Films that contain arsenic: electron affinity and band gap

For 9 films that contain arsenic we calculated the electron affinity and band gap with HSE06@PBE in GPAW, and the table collects those values. Just so it's clear, the relaxation of the structures was done earlier, with PBEsol.

```json
[
  {"crystal": "Al3BiAs2(100)", "crystal structure": "I-4m2", "film": "10.4 Å", "electron affinity (eV)": 4.198, "band gap (eV)": 0.650},
  {"crystal": "BAs(110)", "crystal structure": "zinc blende", "film": "21.9 Å", "electron affinity (eV)": 4.375, "band gap (eV)": 1.009},
  {"crystal": "Al3SbAs2(11-20)", "crystal structure": "P3m1", "film": "10.3 Å", "electron affinity (eV)": 4.275, "band gap (eV)": 1.103},
  {"crystal": "GaAs(110)", "crystal structure": "zinc blende", "film": "14.1 Å", "electron affinity (eV)": 3.908, "band gap (eV)": 1.341},
  {"crystal": "Tl3AsSe3(11-20)", "crystal structure": "R3m", "film": "14.6 Å", "electron affinity (eV)": 3.605, "band gap (eV)": 1.342},
  {"crystal": "BaGa2As2(010)", "crystal structure": "P2_1/c", "film": "14.8 Å", "electron affinity (eV)": 2.400, "band gap (eV)": 1.424},
  {"crystal": "MgGeAs2(010)", "crystal structure": "Pna2_1", "film": "12.6 Å", "electron affinity (eV)": 3.918, "band gap (eV)": 1.658},
  {"crystal": "Sr3As4(010)", "crystal structure": "Fdd2", "film": "4.4 Å", "electron affinity (eV)": 2.099, "band gap (eV)": 1.673},
  {"crystal": "GaAlAs2(11-20)", "crystal structure": "R3m", "film": "4.0 Å", "electron affinity (eV)": 3.431, "band gap (eV)": 2.386}
]
```

If you sort by electron affinity, the band gap mostly goes down, so a larger electron affinity tends to come with a smaller band gap. If you compare MgGeAs2(010) with Tl3AsSe3(11-20), it goes against the trend. MgGeAs2(010) has the larger electron affinity (3.918 eV against 3.605 eV), and still its band gap (1.658 eV) is larger than that of Tl3AsSe3(11-20) (1.342 eV). For electron affinity, the two ends are BAs(110) at 4.375 eV and Sr3As4(010) at 2.099 eV.